Table of density, density of states near the Fermi level, Fermi velocity and volume per atom: crystals that contain tungsten

The table lists density, density of states near the Fermi level, Fermi velocity and volume per atom for 12 crystals that contain tungsten. All values were calculated with WC in Quantum ESPRESSO 7.5.

| crystal | density (g/cm³) | DOS within 0.2 eV of the Fermi level (states/eV per atom) | mean Fermi velocity (×10⁵ m/s) | volume per atom (Å³) |
|---|---|---|---|---|
| ZrWSi (P3m1) | 9.39 | 0.545 | 4.067 | 17.86 |
| WSi2 (P6/mmm) | 9.56 | 0.412 | 8.245 | 13.89 |
| AlFe2W (Heusler) | 10.97 | 0.814 | 1.887 | 12.20 |
| WP (wurtzite) | 11.17 | 0.661 | 4.406 | 15.97 |
| ZrWC (P3m1) | 11.19 | 0.563 | 2.134 | 14.21 |
| ZrWN (P3m1) | 11.59 | 0.318 | 6.232 | 13.81 |
| WP (WC type) | 12.41 | 0.382 | 6.813 | 14.37 |
| WC (zinc blende) | 12.73 | 0.508 | 4.408 | 12.78 |
| TaWSiC (P3m1) | 12.86 | 0.600 | 3.272 | 13.07 |
| WC (wurtzite) | 13.06 | 0.239 | 3.468 | 12.45 |
| WN (wurtzite) | 14.10 | 0.685 | 3.949 | 11.65 |
| WN (WC type) | 16.17 | 0.508 | 7.143 | 10.16 |

As a rule, where the volume per atom is larger, the density is lower. Against the trend, WP (WC type) has a larger volume per atom than AlFe2W, 14.37 Å³ against 12.20 Å³, and a density that is higher, 12.41 g/cm³ against 10.97 g/cm³.

Mean atomic mass decides it. For WP (WC type) it is 107 u, for AlFe2W only 81 u. Because density is mean atomic mass over volume per atom, WP (WC type) ends up denser than AlFe2W in spite of its larger volume per atom. ZrWSi has the largest volume per atom in the table, 17.86 Å³. WN (WC type) has the smallest, 10.16 Å³. Split the table into the 3 crystals that contain zirconium and the rest. The mean volume per atom is 15.29 Å³ in the first group and 12.95 Å³ in the second.